The table lists the elastic constant C13 and elastic constant C12 of 13 crystals of space group R-3m, calculated with SevenNet-l3i5 in SevenNet. Mean atomic mass is determined by the formula and was not computed.

| crystal | C13 (GPa) | C12 (GPa) | mean atomic mass (u) |
|---|---|---|---|
| Co6Cu | 67.2 | 112.0 | 60 |
| Ir3Sn2S2 | 71.0 | 101.7 | 125 |
| Sn2SeS3 | 18.7 | 19.0 | 69 |
| Cs2LiLuCl6 | 9.7 | 11.8 | 66 |
| Zr3Hf2O10 | 196.7 | 154.8 | 53 |
| Sn2Te3Se | 12.3 | 17.7 | 117 |
| MnCdO2 | 89.0 | 84.8 | 50 |
| V2GaAg4Si | 101.7 | 123.1 | 79 |
| GaCuF4 | 63.5 | 103.6 | 35 |
| YAgF4 | 43.9 | 58.0 | 45 |
| Nb3N2 | 167.0 | 117.0 | 61 |
| BaPt4O8 | 22.0 | 65.6 | 80 |
| MgGeO2 | 168.4 | 111.1 | 32 |

The elastic constant C13 of Zr3Hf2O10, 196.7 GPa, is the maximum of the set. The minimum, 9.7 GPa, belongs to Cs2LiLuCl6. The data show a general trend of elastic constant C13 rising with elastic constant C12. For Co6Cu and MnCdO2 the trend does not hold: Co6Cu has the higher elastic constant C12 (112.0 GPa, 84.8 GPa for MnCdO2), and its elastic constant C13 of 67.2 GPa is lower than the 89.0 GPa of MnCdO2. A second exception is V2GaAg4Si against MgGeO2: the elastic constant C12 of V2GaAg4Si is higher (123.1 GPa against 111.1 GPa), yet its elastic constant C13 is lower (101.7 GPa against 168.4 GPa). Crystals that contain tin (3 in total) show a mean elastic constant C13 of 34.0 GPa, compared with 92.9 GPa for the others. Co6Cu and MgGeO2 have nearly equal elastic constant C12 (112.0 GPa and 111.1 GPa) but clearly different elastic constant C13 (67.2 GPa and 168.4 GPa).